## Sheets that contain aluminium: calculated mean nearest-neighbour distance, energy above the bulk and layer spacing

This table gathers calculated values of mean nearest-neighbour distance, energy above the bulk and layer spacing for 12 sheets that contain aluminium. The calculations used PET-MAD-S 1.6+D3(BJ) and were run in UPET 0.3.1.

| crystal | form | mean nearest-neighbour distance (Å) | energy above the bulk (J/m²) | layer spacing (Å) |
|---|---|---|---|---|
| AlIn3Se4 | 4 layers | 2.5415 | 0.39 | 4.8869 |
| AlAuSe2 | 4 layers | 2.4198 | 0.40 | 5.6736 |
| AlCl3 | 2 layers | 2.3239 | 0.22 | 5.8164 |
| AlGaCl6 | 2 layers | 2.3312 | 0.22 | 5.8298 |
| ZnAl2P2I2 | 2 layers | 2.3897 | 0.30 | 6.0693 |
| NbAlAs2Br2 | 2 layers | 2.4967 | 0.39 | 6.1247 |
| AlGa2In3Se3S3 | 2 layers | 2.4800 | 0.30 | 7.9285 |
| AlSe | 4 layers | 2.4459 | 0.27 | 8.1529 |
| AlGa2InS6 | 2 layers | 2.2965 | 0.48 | 8.2715 |
| Al2TeSe | 2 layers | 2.5449 | 0.25 | 8.4616 |
| AlGaTe2 | 2 layers | 2.5686 | 0.27 | 8.5238 |
| AlInCdS4 | 2 layers | 2.3686 | 0.28 | 12.4639 |

AlInCdS4 shows the largest layer spacing in the table, at 12.4639 Å, while AlIn3Se4 shows the smallest, at 4.8869 Å. The mean nearest-neighbour distance does not follow the layer spacing in any obvious way here.